Here you will find calculated values of the maximum atomic spin moments for 11 crystals of space group C2/m that contain oxygen. The calculations were done with PBE+U in GPAW 26.7.0. The calculations use structures that had first been relaxed with PBE. The mean atomic mass depends only on the formula and is listed for reference, not as a calculated result. The calculations say nothing about whether all of these crystals can be made, and a few of them exist only on paper.

\begin{tabular}{lrr}
\hline
crystal & mean atomic mass (u) & max. spin moment of an atom (μB) \\
\hline
Li2ZrNiO4 & 28.5 & 1.78 \\
Nb2NiSnO8 & 40.9 & 1.81 \\
Li3V2SbO6 & 28.4 & 1.84 \\
Co2TeO & 65.4 & 2.28 \\
Na2CrInO4 & 34.6 & 2.87 \\
FeH4Cl2O2 & 18.1 & 3.61 \\
Li2NbMn3O8 & 28.5 & 3.79 \\
NaMnO2 & 27.5 & 3.80 \\
V2MnO6 & 28.1 & 4.42 \\
MnH4Cl2O2 & 18.0 & 4.54 \\
MnFeS2O8 & 25.2 & 4.57 \\
\hline
\end{tabular}

The maximum atomic spin moment and the mean atomic mass tend to run in opposite directions here: a larger maximum atomic spin moment usually comes with a lower mean atomic mass. Not every pair follows the trend. Co2TeO, whose maximum atomic spin moment is larger than that of Li2ZrNiO4 (2.28 μB versus 1.78 μB), has a mean atomic mass of 65.4 u, which is higher than the 28.5 u found for Li2ZrNiO4.